# Point defects in crystals that contain molybdenum: defect formation energy and maximum shift of a host atom

The defect formation energy and maximum shift of a host atom of 9 point defects in crystals that contain molybdenum were calculated with PBE. The program was VASP 6.6.1. The results are in the table.

```
crystal    crystal structure                                                                      defect  defect formation energy (eV)  max. shift of a host atom (Å)
TaWMoP3                 P3m1                                           Ta interstitial, cell of 25 atoms                           6.7                           2.55
WMoO6                   P4mm                                          Mo-on-W antisite, cell of 32 atoms                           0.8                           0.02
Nb3Mo5N8                Pmm2                                   N vacancy (site 1 of 4), cell of 31 atoms                           1.9                           0.06
NbMoN2                 P-6m2                                                Mo vacancy, cell of 35 atoms                          −1.7                           0.11
W3MoSi8                 P2/m                                   W vacancy (site 1 of 2), cell of 23 atoms                           3.1                           0.08
RuMo                 WC type                                         Mo-on-Ru antisite, cell of 36 atoms                           1.0                           0.03
W3MoN4                  P3m1                                            B interstitial, cell of 33 atoms                           0.6                           1.07
TiAl5CoMo             P4/mmm                        Al vacancy (next to 8 Al and 4 Mo), cell of 31 atoms                           1.9                           0.09
TiMoN2                 P-3m1  H interstitial, +0.5% biaxial strain in the (0001) plane, cell of 37 atoms                           1.4                           0.08
```

The maximum shift of a host atom ranges from 0.02 Å for the Mo-on-W antisite in WMoO6 to 2.55 Å for the Ta interstitial in TaWMoP3. Is the defect formation energy related to the maximum shift of a host atom here? The table shows no clear link. Now group the crystals. Those that contain tungsten number 4. Their maximum shift of a host atom averages 0.93 Å, against 0.07 Å for the others.

All defects here are neutral, and the energies refer to exchange of atoms with the pure elements.